### Mean nearest-neighbour distance and maximum atomic spin moment of films with (001) faces

The table below holds 9 films with (001) faces. Its columns give the mean nearest-neighbour distance and maximum atomic spin moment. The values come from calculations with PBEsol in VASP 6.6.1.

\begin{tabular}{lrrrr}
\hline
crystal & crystal structure & film & mean nearest-neighbour distance (Å) & max. spin moment of an atom (μB) \\
\hline
Fe4Co(001) & I4/mmm & 7.0 Å & 2.41 & 2.855 \\
GdP(001) & rock salt & 8.5 Å & 2.79 & 6.800 \\
CoPt(001) & C2/m & 13.3 Å & 2.54 & 1.953 \\
Ti3Au4Hg2(001) & – & 13 Å, Hg at the surface & 2.81 & 0.465 \\
FeB(001) & – & 8 Å, Fe at the surface & 1.91 & 1.793 \\
Ni5Pd(001) & P2/m & 6.1 Å & 2.47 & 0.744 \\
Mn3Fe2S5(001) & – & 12 Å, Fe at the surface & 2.36 & 3.695 \\
AlCoRu(001) & Cmcm & 10.6 Å & 2.42 & 1.562 \\
Co2Pd(001) & – & 12 Å, Co at the surface & 2.47 & 1.968 \\
\hline
\end{tabular}

Of all crystals in the table, Ti3Au4Hg2(001) has the largest mean nearest-neighbour distance, at 2.81 Å. The smallest mean nearest-neighbour distance belongs to FeB(001), at 1.91 Å. In this table, knowing the mean nearest-neighbour distance of a crystal tells us little about its maximum atomic spin moment. GdP(001) and Ti3Au4Hg2(001) have nearly the same mean nearest-neighbour distance: 2.79 Å and 2.81 Å. Their maximum atomic spin moment differs clearly: 6.800 μB against 0.465 μB.